Calculations with LDA in SIESTA give the effective hole mass and effective electron mass of 10 crystals that contain sulfur. The table collects the results. Before these calculations, all structures were relaxed with HSE06. One column differs in kind. The mean atomic mass follows from the formula and is not a calculated result. Whether all of these crystals can be made is not shown by such calculations. Some of them are purely theoretical.

| crystal | structure | hole mass (mₑ) | electron mass (mₑ) | mean atomic mass (u) |
|---|---|---|---|---|
| Zn3TeS2 | Cmc2_1 | 0.4 | 0.1 | 65 |
| Cu3AgSb4S8 | Pm | 2.1 | 0.4 | 65 |
| CuSbS2 | Pnma | 3.1 | 0.3 | 62 |
| GaCuS2 | I-42d | 0.4 | 0.1 | 49 |
| Zn6Te5S | P31m | 0.2 | 0.1 | 89 |
| CuAg3Sb4S8 | Pm | 1.6 | 0.4 | 71 |
| ZnS | P6_3mc | 0.4 | 0.2 | 49 |
| Ag2GeS3 | Cmc2_1 | 0.9 | 0.1 | 64 |
| Cu4SiGeS6 | P1 | 0.5 | 0.2 | 46 |
| CuAgSb2S4 | Pmn2_1 | 0.9 | 0.3 | 68 |

The effective hole mass reaches its maximum for CuSbS2 and its minimum for Zn6Te5S. The two values are 3.1 mₑ and 0.2 mₑ. The effective hole mass and the effective electron mass tend to rise together. Where the effective hole mass is larger, the effective electron mass is mostly larger too. Compare Ag2GeS3 and ZnS. The effective hole mass of Ag2GeS3 is larger, at 0.9 mₑ against 0.4 mₑ. Yet its effective electron mass is smaller: 0.1 mₑ against 0.2 mₑ. CuSbS2 is a further exception. Its effective hole mass is larger than that of CuAg3Sb4S8, 3.1 mₑ against 1.6 mₑ. Yet its effective electron mass is smaller, 0.3 mₑ against 0.4 mₑ. The mean effective hole mass is 1.9 mₑ among the 4 crystals that contain antimony. It is 0.5 mₑ among all other entries.